## Data on energy above the bulk, mean nearest-neighbour distance and net spin moment per atom for sheets that contain selenium

For each of 6 sheets that contain selenium, the table gives energy above the bulk, mean nearest-neighbour distance and net spin moment per atom. The values come from calculations with rev-vdW-DF2, carried out in VASP.

```
crystal           form  energy above the bulk (J/m²)  mean nearest-neighbour distance (Å)  net moment per atom (μB)
Mn2TeSe   single layer                         0.415                               2.4217                       0.7
VTeSe         3 layers                         0.401                               2.5629                       0.3
TiMnSe3   single layer                         0.408                               2.5354                       0.9
CrAsSe4       2 layers                         0.452                               2.4834                       0.3
Cr2TeSe2  single layer                         0.393                               2.5793                       1.2
CrPt3Se8  single layer                         0.531                               2.5150                       0.2
```

The largest mean nearest-neighbour distance in the table belongs to Cr2TeSe2 (2.5793 Å), the smallest mean nearest-neighbour distance to Mn2TeSe (2.4217 Å). A higher energy above the bulk mostly goes with a smaller mean nearest-neighbour distance in this set. Against the trend, CrPt3Se8, although its energy above the bulk (0.531 J/m²) is higher than that of Mn2TeSe (0.415 J/m²), has a mean nearest-neighbour distance of 2.5150 Å, which is larger than the 2.4217 Å of Mn2TeSe.